## The ionisation energy and band gap of films that contain germanium

The table below lists the ionisation energy and band gap of 9 films that contain germanium. All values were calculated with PW91 in VASP 6.6.1. Before these calculations, the crystal structures had been relaxed with a different method, PBE.

\begin{tabular}{lrrrr}
\hline
crystal & crystal structure & film & ionisation energy (eV) & band gap (eV) \\
\hline
SiGeO4(100) & Cmmm & 15.3 Å & 8.02 & 2.507 \\
GeO2(001) & P4\_12\_12 & 7.3 Å & 8.13 & 1.934 \\
GeSe2(010) & Fdd2 & 10.1 Å & 5.88 & 1.043 \\
SiGe3(10-10) & P6\_3mc & 7.0 Å, H-capped & 4.65 & 1.022 \\
SiGe5(100) & Imm2 & 8.1 Å, H-capped & 4.60 & 1.019 \\
GeSn(110) & zinc blende & 6.6 Å, H-capped & 4.73 & 0.842 \\
Mg2Ge(111) & antifluorite & 3.7 Å & 3.56 & 0.605 \\
Si3GeC2(100) & C2 & 10.2 Å & 4.86 & 0.213 \\
SnGeSiC(11-20) & P3m1 & 7.5 Å & 4.59 & 0.159 \\
\hline
\end{tabular}

Crystals with a higher ionisation energy mostly have a larger band gap as well. The trend is not followed by Si3GeC2(100) and SiGe5(100). The ionisation energy of Si3GeC2(100) is higher (4.86 eV, against 4.60 eV for SiGe5(100)), while the band gap of Si3GeC2(100), at 0.213 eV, is smaller than the 1.019 eV of SiGe5(100). The largest band gap belongs to SiGeO4(100) (2.507 eV), and the smallest to SnGeSiC(11-20) (0.159 eV).